**Crystals of space group I-42m that contain antimony: lattice parameter c, density, elastic constant C12 and mean nearest-neighbour distance**

For 10 crystals of space group I-42m that contain antimony, the lattice parameter c, density, elastic constant C12 and mean nearest-neighbour distance below were calculated with PET-MAD-S 1.6 in UPET 0.3.1.

```
crystal,c (Å),density (g/cm³),C12 (GPa),mean nearest-neighbour distance (Å)
AlGaIn2Sb4,12.7659,5.3,35,2.72
AlGaBi2Sb4,14.4234,5.8,36,2.78
In4GeSb2Se,12.8673,5.5,37,2.69
Ga4GeSb2Se,12.0049,5.3,39,2.51
Al4Bi2SbP,12.2111,5.0,39,2.54
Al4GeSb2Se,12.0428,3.9,43,2.52
LiCu2SbS4,10.6565,4.0,45,2.33
NaCu2SbS4,10.2659,3.8,49,2.38
Cu2HgSbS4,11.1710,5.5,59,2.37
Cu2AgSbS4,10.6765,4.8,61,2.34
```

Where the elastic constant C12 is higher, the mean nearest-neighbour distance is mostly smaller. Compare Cu2HgSbS4 and LiCu2SbS4: the elastic constant C12 is 59 GPa against 45 GPa, the mean nearest-neighbour distance 2.37 Å against 2.33 Å, so Cu2HgSbS4 combines a higher elastic constant C12 with a mean nearest-neighbour distance that is larger. The highest elastic constant C12 belongs to Cu2AgSbS4, the lowest to AlGaIn2Sb4.